### Computed mean nearest-neighbour distance and minimum optical phonon frequency for a set of crystals of space group Cmm2

We start with 8 crystals of space group Cmm2. Their mean nearest-neighbour distance and minimum optical phonon frequency were calculated with PBE in the unnamed code, and the table shows the results.

\begin{tabular}{lrr}
\hline
crystal & mean nearest-neighbour distance (Å) & min. optical phonon at Γ (cm⁻¹) \\
\hline
BaZrAg2Te4 & 2.8468 & 23 \\
SrZrAg2Te4 & 2.8405 & 40 \\
SrZrAg2Se4 & 2.6889 & 42 \\
SrZrAg2S4 & 2.5826 & 42 \\
ZrTi2Pb3O9 & 2.0174 & 52 \\
Al4CoCu2Ir & 2.5301 & 99 \\
NbWMo2 & 2.7340 & 100 \\
SiGeSn2O8 & 1.8901 & 138 \\
\hline
\end{tabular}

The mean nearest-neighbour distance runs against the minimum optical phonon frequency here. In most pairs of crystals, the one with the higher minimum optical phonon frequency has the smaller mean nearest-neighbour distance. One exception is worth pointing out: NbWMo2 has a higher minimum optical phonon frequency than SrZrAg2S4 (100 cm⁻¹ against 42 cm⁻¹), but its mean nearest-neighbour distance is larger, 2.7340 Å compared with 2.5826 Å. SiGeSn2O8 stands out with the highest minimum optical phonon frequency in the table (138 cm⁻¹), while the lowest minimum optical phonon frequency belongs to BaZrAg2Te4 (23 cm⁻¹). The 5 crystals that contain zirconium have a mean minimum optical phonon frequency of 40 cm⁻¹, while the rest average 112 cm⁻¹.